## Crystals that contain tungsten: calculated density, density of states near the Fermi level and volume per atom

For 9 crystals that contain tungsten I calculated the density, density of states near the Fermi level and volume per atom with PBEsol, using VASP. The results are in the table. The mean atomic mass did not need a calculation and simply followed from the chemical formula.

\begin{tabular}{lrrrrr}
\hline
crystal & structure & density (g/cm³) & DOS within 0.2 eV of the Fermi level (states/eV per atom) & mean atomic mass (u) & volume per atom (Å³) \\
\hline
WMoGe2 & P2\_1 & 11.6 & 0.665 & 106.3 & 15.157 \\
Sr2CuWO6 & I4/m & 7.0 & 0.303 & 51.9 & 12.309 \\
ZrW & Cmmm & 12.7 & 1.190 & 137.5 & 17.980 \\
W2Si3C5 & P3m1 & 7.5 & 0.356 & 51.2 & 11.299 \\
FeNiW4B4 & C2/m & 14.6 & 0.385 & 89.3 & 10.158 \\
Hf2Ti2WC5 & R3m & 10.6 & 0.231 & 69.7 & 10.865 \\
Ta3Al2W3 & R32 & 14.8 & 0.841 & 143.5 & 16.101 \\
TiCuW2 & R3m & 13.2 & 1.071 & 119.8 & 15.113 \\
NbWCN & P4/mmm & 12.0 & 0.553 & 75.7 & 10.438 \\
\hline
\end{tabular}

There was a general tendency for a higher density of states near the Fermi level to go with a larger volume per atom. NbWCN and Sr2CuWO6 did not fit this. The density of states near the Fermi level of NbWCN was higher (0.553 states/eV per atom against 0.303 states/eV per atom), but its volume per atom was smaller, 10.438 Å³ against 12.309 Å³.